Listed here are 6 films with (001) faces together with their density of states near the Fermi level, maximum atomic spin moment and work function. All values were obtained from PBE calculations carried out in GPAW 26.7.0.

```
crystal       crystal structure                     film  DOS within 0.2 eV of the Fermi level (states/eV per atom)  max. spin moment of an atom (μB)  work function (eV)
MnFeO2(001)            I4_1/amd                    6.7 Å                                                        0.6                               4.2               3.307
Fe(001)                     bcc                    4.2 Å                                                        1.2                               2.9               3.808
MnNi2Mo(001)                  –  11 Å, Mn at the surface                                                        1.2                               3.7               3.927
NiO(001)              rock salt                    8.4 Å                                                        0.5                               1.5               4.365
Fe2MoB4(001)               Immm                   12.6 Å                                                        0.5                               1.7               4.455
Ni(001)                     fcc                    3.5 Å                                                        1.7                               0.8               5.026
```

Values of the work function extend from 5.026 eV in the case of Ni(001) to 3.307 eV in the case of MnFeO2(001). Across the table, the maximum atomic spin moment is usually smaller where the work function is larger. The tendency does not hold for MnNi2Mo(001) and Fe(001): MnNi2Mo(001) has the larger work function of the two, 3.927 eV against 3.808 eV, but its maximum atomic spin moment, 3.7 μB, is larger than that of Fe(001), 2.9 μB. Separating the 3 crystals that contain nickel from the rest gives mean work function values of 4.439 eV and 3.857 eV respectively.